**Values of density and volume per atom for crystals of two elements**

Here 8 crystals of two elements are listed with density and volume per atom. These values were calculated in MACE 0.3.16 with MACE-MPA-0+D3(BJ).

```
crystal           density (g/cm³)  volume per atom (Å³)
NbCl4 (C2/m)                  3.1                25.227
SiO2 (P6_422)                 2.4                13.814
ZnSe (R3m)                    5.2                22.878
CsCl (rock salt)              3.3                41.959
Ge3N4 (I-43d)                 5.6                11.566
SI2 (rutile)                  4.3                36.878
LiI (rock salt)               4.4                25.539
SrTe (rock salt)              4.9                36.290
```

Across this table, knowing the density of a crystal says little about its volume per atom. Density is the mean atomic mass divided by the volume per atom. With the mass in u and the volume in Å³, the quotient is multiplied by 1.6605 to give g/cm³. The volume per atom is largest for CsCl (41.959 Å³). It is smallest for Ge3N4 (11.566 Å³).